For 11 crystals of space group R3m that contain bismuth we calculated the elastic constant C11, density, transverse speed of sound and formation energy with PET-OMAD-S, using UPET 0.3.1, and collected the results in the table below.

| crystal | C11 (GPa) | density (g/cm³) | transverse speed of sound (km/s) | formation energy (eV/atom) |
|---|---|---|---|---|
| AlInBiAs | 79.6 | 5.9 | 1.880 | -0.065 |
| ZnSiBiAs | 99.9 | 6.1 | 1.934 | 0.057 |
| CdSnBiP | 77.3 | 6.4 | 1.390 | 0.027 |
| ZnInBiTe | 62.3 | 6.5 | 1.615 | -0.111 |
| CdSnBiSb | 64.2 | 6.5 | 1.220 | 0.054 |
| Li4Ag2PbBi | 81.1 | 7.4 | 1.429 | -0.325 |
| TlBiTeSe | 64.5 | 8.3 | 1.462 | -0.347 |
| TiCdBi2 | 59.0 | 8.6 | 0.908 | 0.219 |
| LuYBiAs | 91.4 | 8.6 | 1.805 | -1.089 |
| LuScPt2Bi2 | 161.4 | 12.3 | 1.915 | -0.952 |
| Lu2Pt2BiSb | 165.2 | 12.8 | 1.956 | -1.056 |

As a rule, the transverse speed of sound is higher where the elastic constant C11 is higher. This is a tendency, not a strict law. CdSnBiP and ZnInBiTe go against this tendency. CdSnBiP has the higher elastic constant C11 of the two (77.3 GPa against 62.3 GPa), yet its transverse speed of sound (1.390 km/s) is lower than that of ZnInBiTe (1.615 km/s).

These results do not establish that every crystal in the set can be made, and some of them exist only on paper.